## Results for films with (11-20) faces: mean nearest-neighbour distance, surface energy, work function and band gap

We calculate mean nearest-neighbour distance, surface energy, work function and band gap for 15 films with (11-20) faces with PBE, running VASP 6.6.1, and list the results below.

\begin{tabular}{lrrrrrr}
\hline
crystal & crystal structure & film & mean nearest-neighbour distance (Å) & surface energy (J/m²) & work function (eV) & band gap (eV) \\
\hline
ZrHfN2(11-20) & P-6m2 & 7.9 Å & 2.169 & 2.5 & 3.8 & 0.00 \\
AlCuAg(11-20) & R3m & 7.2 Å & 2.553 & 0.9 & 4.4 & 0.00 \\
InAuSn(11-20) & P3m1 & 9.4 Å & 2.813 & 0.5 & 4.2 & 0.00 \\
LiPt(11-20) & WC type & 5.5 Å & 2.624 & 1.5 & 4.0 & 0.00 \\
Sc2TaNbN4(11-20) & P-6m2 & 6.2 Å & 2.076 & 2.7 & 3.3 & 0.00 \\
Ti2SnC(11-20) & P6\_3/mmc & 4.8 Å & 2.250 & 2.0 & 3.5 & 0.00 \\
InPbTe2(11-20) & R-3m & 4.5 Å & 3.015 & 0.2 & 4.3 & 0.00 \\
Zr(11-20) & hcp & 6.5 Å & 3.052 & 1.7 & 3.1 & 0.00 \\
MnSb(11-20) & NiAs type & 8.2 Å & 2.697 & 0.9 & 4.3 & 0.00 \\
Sb(11-20) & R-3m & 17.5 Å & 2.875 & 0.4 & 4.3 & 0.00 \\
Pt(11-20) & hcp & 5.5 Å & 2.548 & 1.8 & 5.6 & 0.00 \\
PbSnS2(11-20) & R-3m & 6.3 Å & 2.785 & 0.5 & 3.9 & 0.00 \\
MoN(11-20) & WC type & 8.6 Å & 2.125 & 1.8 & 4.3 & 0.00 \\
Cu2Pt(11-20) & CdI2 type & 5.4 Å & 2.506 & 1.7 & 4.7 & 0.00 \\
ZrMoN2(11-20) & P-6m2 & 9.0 Å & 2.117 & 1.4 & 3.7 & 0.00 \\
\hline
\end{tabular}

Among these crystals, Zr(11-20) shows the largest mean nearest-neighbour distance (3.052 Å), while Sc2TaNbN4(11-20) shows the smallest (2.076 Å). The table shows the surface energy mostly running against the mean nearest-neighbour distance: larger mean nearest-neighbour distance, lower surface energy. Pt(11-20) and ZrMoN2(11-20) do not fit the tendency. With the larger mean nearest-neighbour distance (2.548 Å against 2.117 Å), Pt(11-20) still has the higher surface energy (1.8 J/m² against 1.4 J/m²). A close match in mean nearest-neighbour distance (3.015 Å for InPbTe2(11-20), 3.052 Å for Zr(11-20)) goes with a clear difference in surface energy (0.2 J/m² against 1.7 J/m²).